## Crystals of space group R3m and their density, minimum direct gap and mean nearest-neighbour distance

We calculate the density, minimum direct gap and mean nearest-neighbour distance of 13 crystals of space group R3m with SCAN in VASP, and the following table reports the results. We derive the mean atomic mass from the formula alone, not from the calculations.

| crystal | mean atomic mass (u) | density (g/cm³) | minimum direct gap (eV) | mean nearest-neighbour distance (Å) |
|---|---|---|---|---|
| InBPN | 43 | 5.1 | 0.30 | 1.813 |
| MgGeN2 | 31 | 4.3 | 0.50 | 1.881 |
| GeSe | 76 | 5.5 | 0.50 | 2.660 |
| Tl3AsSe3 | 132 | 7.3 | 0.98 | 2.717 |
| Cd2SeS | 84 | 5.2 | 1.04 | 2.565 |
| Mg2Cd2Te3Se | 92 | 4.7 | 1.07 | 2.719 |
| AlAuAsCl | 84 | 5.6 | 1.20 | 2.273 |
| Be2Cd2Te3Se | 88 | 5.4 | 1.22 | 2.463 |
| BaTiS3 | 56 | 4.1 | 1.25 | 2.515 |
| Bi3AsSe3 | 134 | 6.8 | 1.43 | 2.511 |
| B5Sb2P3 | 39 | 4.6 | 1.54 | 2.002 |
| AlBP2 | 25 | 2.6 | 1.92 | 2.078 |
| Ga2O3 | 37 | 6.1 | 2.56 | 1.943 |

For the mean nearest-neighbour distance, Mg2Cd2Te3Se marks the upper end of the table at 2.719 Å, and InBPN marks the lower end at 1.813 Å. As a rule, though not without exception, the crystals with the larger mean nearest-neighbour distance also show the higher mean atomic mass. One exception concerns AlBP2 and InBPN: AlBP2 has the larger mean nearest-neighbour distance, 2.078 Å compared with 1.813 Å, but its mean atomic mass, 25 u, is lower than the 43 u of InBPN. The mean nearest-neighbour distance hardly separates BaTiS3 from Bi3AsSe3 (2.515 Å against 2.511 Å), but the mean atomic mass does: 56 u for BaTiS3, 134 u for Bi3AsSe3. Calculations of this kind do not show whether all of these crystals can be made. Some of them exist only on paper.